**Crystals that contain iron and their calculated Young's modulus, formation energy, density and bulk modulus**

The entries in the table are the Young's modulus, formation energy, density and bulk modulus of 13 crystals that contain iron, computed with PET-OMat-S in UPET.

```
crystal	Young's modulus (GPa)	formation energy (eV/atom)	density (g/cm³)	bulk modulus (GPa)
CaFeCoP2 (I-4m2)	137	-0.867	5.00	68.79
Li2FeCoP2 (P-4m2)	128	-0.703	4.01	81.72
Fe3Ni5Pt8 (Amm2)	265	-0.161	15.91	194.82
FeCoRuGe (P3m1)	192	-0.140	9.41	195.33
FeCoNi2 (P4/mmm)	237	-0.064	8.76	187.96
Fe2Ni5Pd (I4/mmm)	226	-0.055	9.08	164.11
FeIr3 (Cu3Au type)	354	-0.043	18.87	149.34
MnFe2Ni3 (C2/m)	176	-0.042	8.30	122.52
Fe3Co2Ni3 (Pm)	212	-0.002	9.01	89.18
Fe4Co3Ni3Pd2 (P321)	237	0.029	9.59	174.38
FeCo2Pd4 (R-3m)	180	0.038	10.30	162.38
Fe3CoCuPd (Amm2)	166	0.041	8.91	145.30
In2Fe3 (R-3m)	91	0.109	8.21	85.57
```

Of the crystals listed, FeIr3 has the highest Young's modulus, 354 GPa, and In2Fe3 the lowest, 91 GPa. If the crystals are compared in pairs, the one with the higher density mostly has the higher Young's modulus too. An exception is found in FeCo2Pd4 and FeCoNi2, where the crystal with the higher density, FeCo2Pd4 (10.30 g/cm³ against 8.76 g/cm³), has the lower Young's modulus, 180 GPa against 237 GPa.